**Formation energy and density for a set of crystals that contain arsenic**

The table lists formation energy and density for 9 crystals that contain arsenic, calculated with PBE in VASP.

| crystal | structure | formation energy (eV/atom) | density (g/cm³) |
|---|---|---|---|
| KTiAsCl2 | P-6m2 | -1.22 | 2.73 |
| BaPbAsI | Pmm2 | -0.73 | 4.41 |
| Mg3SbAs | C2/m | -0.47 | 3.70 |
| MgReAs2 | R3m | 0.32 | 6.16 |
| Al4BiSbAs2 | R3m | -0.21 | 4.45 |
| Ga2SbAs | Ima2 | -0.22 | 5.20 |
| TaAsP | Pmmn | -0.35 | 10.08 |
| AlGa3In2As6 | C2 | -0.32 | 4.97 |
| GaInAsN | Cm | 0.08 | 5.84 |

Density and formation energy tend to move together here. Crystals with a higher density mostly show a higher formation energy. Compared with Al4BiSbAs2, TaAsP has a higher density (10.08 g/cm³ against 4.45 g/cm³) but a lower formation energy (-0.35 eV/atom against -0.21 eV/atom), contrary to the tendency. The highest formation energy in the table belongs to MgReAs2 (0.32 eV/atom), the lowest to KTiAsCl2 (-1.22 eV/atom).